Tabulated are calculated densities (PBE, the unnamed code) for 7 crystals of space group R3m. Unlike the other columns, the mean atomic mass is fixed by the formula alone.

```
crystal   density (g/cm³)  mean atomic mass (u)
MgBe3                 1.4                 12.84
ZrSi7                 3.7                 35.98
Mg2GeN2               3.8                 29.85
Na2Ru                 4.2                 49.02
BaTiO3                5.8                 46.64
InGaZnO4              6.1                 44.85
PtGe                 13.3                133.86
```

- Density and mean atomic mass tend to increase together across the table.
- Compared with Na2Ru, InGaZnO4 has a higher density, 6.1 g/cm³ against 4.2 g/cm³, but a lower mean atomic mass, 44.85 u against 49.02 u.
- Na2Ru is less dense than InGaZnO4 despite its heavier atoms, because they take up more room (19.5 Å³ against 12.1 Å³ per atom).
- The density ranges from 1.4 g/cm³ for MgBe3 to 13.3 g/cm³ for PtGe.